**Point defects in crystals that contain gallium: calculated defect formation energy, outward shift of the neighbours and gap between filled and empty levels**

For 9 point defects in crystals that contain gallium, the defect formation energy, outward shift of the neighbours and gap between filled and empty levels given below were obtained from r2SCAN+rVV10 calculations performed with the unnamed code.

```
crystal,crystal structure,defect,defect formation energy (eV),mean outward shift of neighbours (Å),gap between filled and empty levels (eV)
Ga2In2TeSe3,R3m,"Te-on-Se antisite (site 3 of 3), cell of 32 atoms",0.4,0.07,0.44
Sc3Ga2InN6,Cm,"Ga vacancy (site 2 of 2), cell of 23 atoms",6.5,0.14,0.00
GaIn3Se4,P3m1,"Ga-on-In antisite (site 3 of 3), cell of 32 atoms",0.0,-0.14,0.80
ZnAlGaSe4,I-4,"Ga-on-Al antisite, cell of 35 atoms",0.8,0.02,2.45
Al3Ga5N8,P3m1,"Al-on-Ga antisite (site 5 of 5), cell of 48 atoms",-1.9,-0.05,2.97
GaAlP2,R3m,"Al-on-P antisite (next to 3 Ga and 1 P), cell of 28 atoms",2.2,0.14,0.03
GaInS3,R3c,"Ga vacancy, cell of 39 atoms",5.0,0.07,0.00
Sc2AlGaO6,R3,"O vacancy (site 2 of 2), cell of 39 atoms",6.7,-0.01,2.44
GaInTeSe,–,"Se vacancy, sheet, cell of 35 atoms",3.6,-0.11,0.49
```

The gap between filled and empty levels tends to be smaller where the outward shift of the neighbours is larger, although the trend is not strict. An exception is the Ga-on-Al antisite in ZnAlGaSe4: its outward shift of the neighbours (0.02 Å) is larger than that of the Se vacancy in GaInTeSe (-0.11 Å), yet its gap between filled and empty levels (2.45 eV) is larger than that of the Se vacancy in GaInTeSe (0.49 eV). The 4 crystals that contain selenium have a mean outward shift of the neighbours of -0.04 Å, compared with 0.06 Å for the remainder.